Table of static permittivity, refractive index and volume per atom for crystals of space group Cmc2_1

The following table holds calculated values of the static permittivity, refractive index and volume per atom for 8 crystals of space group Cmc2_1. The calculations were done with PBE in the unnamed plane-wave code.

| crystal | static relative permittivity | long-wavelength refractive index | volume per atom (Å³) |
|---|---|---|---|
| B3PN2 | 8.43 | 2.59 | 7.7 |
| B3P2N | 9.26 | 2.91 | 9.6 |
| Al2BN3 | 9.56 | 2.18 | 8.9 |
| Al3BN4 | 9.83 | 2.19 | 9.3 |
| NaGe2N3 | 10.00 | 2.28 | 12.6 |
| SrMgF4 | 11.76 | 1.47 | 14.0 |
| Ga3PN2 | 13.05 | 2.86 | 14.3 |
| SrMgH4 | 13.22 | 2.03 | 12.6 |

The static permittivity and the volume per atom broadly rise together: the crystals with a higher static permittivity mostly have a larger volume per atom. An exception is seen with SrMgH4 and SrMgF4: SrMgH4 has the higher static permittivity (13.22 against 11.76), yet its volume per atom (12.6 Å³) is smaller than that of SrMgF4 (14.0 Å³). The 4 crystals that contain boron have a mean volume per atom of 8.9 Å³, and the others one of 13.4 Å³. Although their static permittivities are nearly the same, 9.83 for Al3BN4 and 10.00 for NaGe2N3, the two differ clearly in volume per atom: 9.3 Å³ for Al3BN4, 12.6 Å³ for NaGe2N3. Of all crystals listed, Ga3PN2 has the largest volume per atom, at 14.3 Å³, and B3PN2 the smallest, at 7.7 Å³.